For 8 crystals of space group P-3, we calculated band gap, density, effective electron mass and volume per atom with PBEsol, using VASP. The results are given in the following table.

```
crystal,band gap (eV),density (g/cm³),electron mass (mₑ),volume per atom (Å³)
K3NaSe2O6,4.28,3.2,1.365,17.1
KNa3Te2O6,3.48,3.9,1.542,16.1
BaLi2MgP2O8,5.85,3.9,0.483,11.1
Li14P2N6O3,3.77,2.2,0.648,8.8
K3NaTe2O6,3.46,3.8,1.175,18.1
Na2SnAs2S6,0.88,3.4,0.374,22.3
Rb2Sn2Pb2O7,2.72,5.6,0.829,21.4
K2SnF6,5.27,3.7,0.708,15.6
```

The volume per atom and the band gap tend to move in opposite directions: a larger volume per atom usually comes with a smaller band gap. Against this trend, K2SnF6 has a larger volume per atom than Li14P2N6O3 (15.6 Å³ versus 8.8 Å³), and still the band gap of K2SnF6 is larger: 5.27 eV against 3.77 eV. The largest volume per atom in the table belongs to Na2SnAs2S6, at 22.3 Å³, and the smallest to Li14P2N6O3, at 8.8 Å³.